Here we consider 10 crystals that contain selenium and report their electronic permittivity, density and Poisson's ratio, which were calculated at the PBEsol level with VASP 6.6.1.

| crystal | electronic relative permittivity | density (g/cm³) | Poisson's ratio |
|---|---|---|---|
| ZnSe (P4_2/mnm) | 6.9 | 5.07 | 0.3573 |
| AlCuSe2 (R-3m) | 7.9 | 4.75 | 0.3791 |
| BeCdSeS (Pmm2) | 6.5 | 4.72 | 0.3163 |
| Zn5SeS4 (Cm) | 6.3 | 4.47 | 0.3085 |
| CaZrSeO2 (P4/mmm) | 6.1 | 4.43 | 0.2732 |
| Mg3PbSe4 (P-43m) | 6.0 | 4.26 | 0.4491 |
| MgSe (rock salt) | 6.6 | 4.24 | 0.2228 |
| Na3CaLuSe4 (P-43m) | 4.4 | 3.75 | 0.3753 |
| Mg3TeSeS (Imm2) | 4.9 | 3.19 | 0.3623 |
| Mg3Se2S (Cmc2_1) | 4.5 | 2.93 | 0.3618 |

The electronic permittivity ranges from 4.4 for Na3CaLuSe4 to 7.9 for AlCuSe2. In most cases, a crystal with a higher electronic permittivity than another also has a higher density. Among the departures from this tendency is MgSe. Its electronic permittivity of 6.6 exceeds the 6.3 of Zn5SeS4, whereas its density (4.24 g/cm³) is lower than the 4.47 g/cm³ found for Zn5SeS4.